Calculated change in volume per atom, distance to the site's neighbours and substitution energy for lead-doped crystals

Each of the 9 lead-doped crystals in the table was calculated with PET-OMAD-S+D3(BJ) in UPET, and the columns give the change in volume per atom, distance to the site's neighbours and substitution energy that came out.

| crystal | crystal structure | defect | change in volume (%) | mean distance to neighbours (Å) | substitution energy (eV) |
|---|---|---|---|---|---|
| BiSb5Te6 | P3m1 | Pb-doped, cell of 36 atoms | 0.517 | 3.1149 | -0.398 |
| BiSbTe2Se | R3m | Pb-doped, cell of 35 atoms | 0.369 | 3.0473 | -0.350 |
| Al5In2Sb6As | Cm | Pb-doped, cell of 28 atoms | 1.905 | 2.8687 | 0.870 |
| InAs | zinc blende | Pb-doped, cell of 32 atoms | 0.877 | 2.7099 | 1.059 |
| InAgS2 | I-42d | Pb-doped, cell of 32 atoms | 1.387 | 2.6927 | 1.349 |
| GaIn2AsP2 | P3m1 | Pb-doped, cell of 24 atoms | 2.829 | 2.6798 | 1.424 |
| Ga4AsN3 | P-43m | Pb-doped, cell of 32 atoms | 2.750 | 2.4016 | 2.431 |
| Y2AlGaN4 | P2/m | Pb-doped, cell of 32 atoms | 2.900 | 2.2892 | 2.971 |
| Li2NbBiO6 | R3 | Pb-doped, cell of 70 atoms | 2.017 | 2.1831 | 0.918 |

The largest distance to the site's neighbours belongs to Pb-doped BiSb5Te6 (3.1149 Å), the smallest distance to the site's neighbours to Pb-doped Li2NbBiO6 (2.1831 Å). If you compare two crystals from the table, the one with the larger change in volume per atom usually has the smaller distance to the site's neighbours. An example that breaks the trend is Pb-doped GaIn2AsP2, which has a larger change in volume per atom than Pb-doped Li2NbBiO6 (2.829 % and 2.017 %) but a distance to the site's neighbours that is larger (2.6798 Å and 2.1831 Å). The mean distance to the site's neighbours is 3.0103 Å among the 3 crystals that contain antimony and 2.4927 Å among the rest. Each defect is neutral, and its energy is counted for atoms exchanged with the pure elements.